Values of mean nearest-neighbour distance and surface energy for 7 films with (10-10) faces that contain oxygen are given below. They were computed with UPET 0.3.1 using PET-MAD-S 1.6.

| crystal | crystal structure | film | mean nearest-neighbour distance (Å) | surface energy (J/m²) |
|---|---|---|---|---|
| GaCuO2(10-10) | P6_3/mmc | 5.1 Å | 1.862 | 0.8 |
| AlAgO2(10-10) | P6_3/mmc | 7.5 Å | 1.931 | 1.0 |
| ZnO(10-10) | wurtzite | 14.2 Å | 1.925 | 1.1 |
| SiO2(10-10) | R32 | 4.6 Å | 1.603 | 1.2 |
| ScAl2GaO6(10-10) | P-3m1 | 10.9 Å | 1.871 | 1.3 |
| KAlMo2O8(10-10) | P-3m1 | 4.9 Å | 1.800 | 2.3 |
| Mg2ZnO3(10-10) | P-3m1 | 10.4 Å | 1.982 | 2.9 |

The largest mean nearest-neighbour distance in the table is that of Mg2ZnO3(10-10) (1.982 Å), the smallest that of SiO2(10-10) (1.603 Å). No clear dependence of mean nearest-neighbour distance on surface energy is apparent in these data.